**Calculated maximum atomic spin moment and Fermi velocity of crystals that contain cobalt**

The table lists 11 crystals that contain cobalt with their maximum atomic spin moment and Fermi velocity, calculated with PBEsol in VASP.

| crystal | max. spin moment of an atom (μB) | mean Fermi velocity (×10⁵ m/s) |
|---|---|---|
| CoNi2Pd (P2/m) | 1.8 | 2.514 |
| Fe2CoPd (R-3m) | 2.7 | 2.611 |
| Co3Ir (Pmm2) | 1.7 | 2.630 |
| Co2Rh (Immm) | 1.7 | 2.806 |
| TiMnCo2 (Heusler) | 3.0 | 2.854 |
| TiAlCoRh (Pmmm) | 0.5 | 2.904 |
| CoPd (Pmmn) | 1.8 | 2.932 |
| CoNiPt2 (P2/m) | 1.9 | 2.983 |
| CoNi2Pt (R-3m) | 1.8 | 3.056 |
| CoPd (P-3m1) | 1.8 | 3.902 |
| CoCu (P3m1) | 1.6 | 4.286 |

The largest maximum atomic spin moment in the table is found for TiMnCo2 (3.0 μB), the smallest for TiAlCoRh (0.5 μB). No tendency linking the maximum atomic spin moment to the Fermi velocity can be made out from these values. For Co2Rh and TiMnCo2, the Fermi velocities nearly coincide at 2.806 ×10⁵ m/s and 2.854 ×10⁵ m/s, whereas the maximum atomic spin moment is 1.7 μB for Co2Rh and 3.0 μB for TiMnCo2.